### Computed net spin moments per atom outside the frozen 4f shells for crystals of space group Cmcm

This table holds net spin moments per atom outside the frozen 4f shells for 9 crystals of space group Cmcm. The calculations used r2SCAN as implemented in VASP. The relaxed structures come from PBE+U. The mean atomic mass was not computed. It is taken from each formula.

| crystal | net moment per atom, without frozen 4f (μB) | mean atomic mass (u) |
|---|---|---|
| CaNdCoO4 | 0.000 | 43.9 |
| Ho3Mn2O7 | 0.000 | 59.7 |
| SrSmNiO4 | 0.143 | 51.5 |
| Er3Ni2O7 | 0.250 | 60.9 |
| BaPr2Mn2O7 | 0.667 | 53.4 |
| SrNdNiO4 | 0.142 | 50.6 |
| SrSmCoO4 | 0.000 | 51.6 |
| SrPr2Ni2O7 | 0.167 | 49.9 |
| TbNi2O4 | 0.429 | 48.6 |

There is no clear trend between net spin moment per atom outside the frozen 4f shells and mean atomic mass among these crystals.